This table collects gap between filled and empty levels and maximum atomic spin moment for 6 point defects in crystals that contain aluminium, all obtained from PW91 calculations in VASP. Structural relaxation was done separately, with PBEsol, prior to these calculations.

```
crystal     crystal structure                                      defect  gap between filled and empty levels (eV)  max. spin moment of an atom (μB)
ScAlGa2N4               P-42m                  Cd-doped, cell of 32 atoms                                      0.00                             0.103
AlGaInN3                 Imm2                In vacancy, cell of 29 atoms                                      0.18                             0.428
ScAlIn2O6               P-6m2                Sc vacancy, cell of 39 atoms                                      0.00                             0.450
Al2GaInO6                  Cm  Al vacancy (4-fold site), cell of 29 atoms                                      0.04                             0.463
SrLaAlO4                 I4mm                   N-doped, cell of 35 atoms                                      0.00                             0.489
Al2GaInSe6                 P1                                      25% Ti                                      0.17                             0.740
```

The data give no clear link between the gap between filled and empty levels and the maximum atomic spin moment.